**Defect formation energy, outward shift of the neighbours, maximum gap near the Fermi level and maximum shift of a host atom in a set of point defects in crystals that contain silicon**

This table gathers calculated defect formation energy, outward shift of the neighbours, maximum gap near the Fermi level and maximum shift of a host atom for 9 point defects in crystals that contain silicon. The calculations were done in the unnamed plane-wave code with r2SCAN.

| crystal | crystal structure | defect | defect formation energy (eV) | mean outward shift of neighbours (Å) | max. gap near the Fermi level (eV) | max. shift of a host atom (Å) |
|---|---|---|---|---|---|---|
| SnSiO4 | Cmmm | Si-on-Sn antisite, −1% biaxial strain in the (001) plane, cell of 24 atoms | −2.6 | −0.168 | 2.985 | 0.220 |
| Si3Ge3N8 | Cc | Si-on-Ge antisite (site 2 of 3), cell of 28 atoms | −2.5 | −0.080 | 3.976 | 0.094 |
| SiC | wurtzite | C vacancy, cell of 47 atoms | 4.8 | −0.026 | 1.476 | 0.061 |
| In2CdSiAs4 | I-42m | Cd-on-In antisite, cell of 32 atoms | 1.0 | −0.007 | 0.626 | 0.032 |
| ZrHf3Si4Se2S2 | I4mm | Se-on-S antisite, cell of 48 atoms | 0.5 | 0.035 | 0.284 | 0.037 |
| SiGe | wurtzite | Ge-on-Si antisite, cell of 36 atoms | 0.0 | 0.038 | 0.651 | 0.042 |
| SiGeO4 | Cmmm | Ge-on-Si antisite, cell of 48 atoms | 3.2 | 0.071 | 3.994 | 0.078 |
| Li2SiO3 | Cmc2_1 | Li vacancy, cell of 47 atoms | 5.7 | 0.144 | 5.866 | 0.197 |
| Si3SnC4 | P3m1 | Si-on-C antisite (site 3 of 4), −1.5% biaxial strain in the (0001) plane, cell of 32 atoms | 4.4 | 0.214 | 0.556 | 0.281 |

The defect formation energy spans from −2.6 eV for the Si-on-Sn antisite in SnSiO4 to 5.7 eV for the Li vacancy in Li2SiO3. Crystals with a higher defect formation energy mostly have a larger outward shift of the neighbours as well. Not every pair fits. The C vacancy in SiC has a defect formation energy of 4.8 eV and the Ge-on-Si antisite in SiGe one of 0.0 eV, so the defect formation energy of the C vacancy in SiC is higher, but the outward shift of the neighbours of the C vacancy in SiC is smaller: −0.026 Å, compared with 0.038 Å for the Ge-on-Si antisite in SiGe. The defects considered here are neutral, with energies given for atoms exchanged with the pure elements.